## Calculated densities of states near the Fermi level across crystals of two elements

We calculated the densities of states near the Fermi level of 8 crystals of two elements. The method was LDA, and the program was VASP. The results fill the table below. A separate method, rVV10, was used earlier to relax the crystal structures. The mean atomic mass is not a calculated result. It follows directly from each formula.

\begin{tabular}{lrr}
\hline
crystal & mean atomic mass (u) & DOS within 0.2 eV of the Fermi level (states/eV per atom) \\
\hline
Ge2C3 (R-3m) & 36.3 & 0.165 \\
NbS2 (CdI2 type) & 52.3 & 0.629 \\
TaC (P3m1) & 96.5 & 0.698 \\
VSe2 (CdI2 type) & 69.6 & 0.765 \\
TiC (P3m1) & 29.9 & 0.519 \\
SiC (P3m1) & 20.0 & 0.170 \\
FeBr2 (CdI2 type) & 71.9 & 1.182 \\
SnC (P3m1) & 65.4 & 0.234 \\
\hline
\end{tabular}

In most cases, the crystal with the higher density of states near the Fermi level also has the higher mean atomic mass. NbS2 and SnC go against the trend. The density of states near the Fermi level is 0.629 states/eV per atom for NbS2 and 0.234 states/eV per atom for SnC. But the mean atomic mass is 52.3 u for NbS2 and 65.4 u for SnC, so it is lower for NbS2. FeBr2 has the highest density of states near the Fermi level in the table, at 1.182 states/eV per atom. Ge2C3 has the lowest, at 0.165 states/eV per atom.